Electron affinity, band gap and mean nearest-neighbour distance calculated for films that contain selenium

The electron affinity, band gap and mean nearest-neighbour distance of 11 films that contain selenium are listed in the table below. All values were calculated at the LDA level with GPAW.

```
crystal            crystal structure    film  electron affinity (eV)  band gap (eV)  mean nearest-neighbour distance (Å)
TlSe(101)                     I4/mcm  10.3 Å                   4.657           0.51                                2.706
BeSe(110)                zinc blende   5.4 Å                   4.599           1.64                                2.153
Ge2SnTe2Se(11-20)               P3m1   6.2 Å                   4.481           0.30                                2.631
Zn2CdSe3(11-20)                 P3m1   8.1 Å                   4.230           1.62                                2.400
CdSe(10-10)                 wurtzite   3.7 Å                   4.087           1.64                                2.529
ZnSe(110)                zinc blende   5.9 Å                   3.998           1.80                                2.363
Zn3SeS2(100)                    Imm2   5.7 Å                   3.978           2.03                                2.261
Cd3Te2Se(11-20)                 P3m1   4.5 Å                   3.731           1.86                                2.618
Zn2SeS(11-20)                   P3m1   3.8 Å                   3.401           2.76                                2.256
LiBSe2(11-20)                   P3m1   8.8 Å                   3.365           1.24                                2.084
K2Se(111)               antifluorite   8.6 Å                   1.572           2.04                                3.216
```

Of all entries, Zn2SeS(11-20) shows the largest band gap (2.76 eV) and Ge2SnTe2Se(11-20) the smallest (0.30 eV). In most cases, the electron affinity is smaller where the band gap is larger. This tendency does not hold for ZnSe(110) and LiBSe2(11-20). Although ZnSe(110) has the larger band gap of the two (1.80 eV against 1.24 eV), its electron affinity, 3.998 eV, is larger than that of LiBSe2(11-20), 3.365 eV. For the 4 crystals that contain zinc, the band gap averages 2.05 eV, against 1.32 eV for all other entries. Nearly the same band gap is calculated for Zn3SeS2(100) (2.03 eV) and K2Se(111) (2.04 eV), while the values of the electron affinity, 3.978 eV and 1.572 eV, are clearly different.